The values of mean nearest-neighbour distance and density shown here for 9 crystals of two elements were obtained from calculations with SG4, run in VASP. The mean atomic mass in the table comes from the formula of each crystal rather than from the calculations.

```
crystal   structure  mean atomic mass (u)  mean nearest-neighbour distance (Å)  density (g/cm³)
Al5Pt        I4/mcm                 55.00                                 2.59             5.49
As4Te3         C2/m                 97.50                                 2.76             6.64
Al2Cu      I4_1/amd                 39.17                                 2.58             4.41
AlGa           Cmcm                 48.35                                 2.69             4.49
AlP        P6_3/mmc                 28.98                                 2.34             2.51
AgPt3    Cu3Au type                173.28                                 2.78            18.90
Bi4Te3         C2/m                174.10                                 3.09             8.69
ZnAu         P4/nmm                131.18                                 2.65            13.91
CdTe      NiAs type                120.00                                 3.01             7.33
```

In most pairs of crystals, the one with the higher density also has the higher mean atomic mass. The comparison of AgPt3 with Bi4Te3 runs against the tendency: the density of AgPt3 is higher (18.90 g/cm³ against 8.69 g/cm³), whereas its mean atomic mass is lower (173.28 u against 174.10 u). Each atom in Bi4Te3 occupies more volume than in AgPt3, 33.3 Å³ against 15.2 Å³. Since density is the mean atomic mass divided by this volume, the larger volume makes Bi4Te3 the less dense of the two despite its heavier atoms. Of all the entries, AgPt3 reaches the highest density and AlP the lowest, with 18.90 g/cm³ and 2.51 g/cm³ respectively. The 4 crystals that contain aluminium have a mean density of 4.22 g/cm³, compared with 11.09 g/cm³ for the others.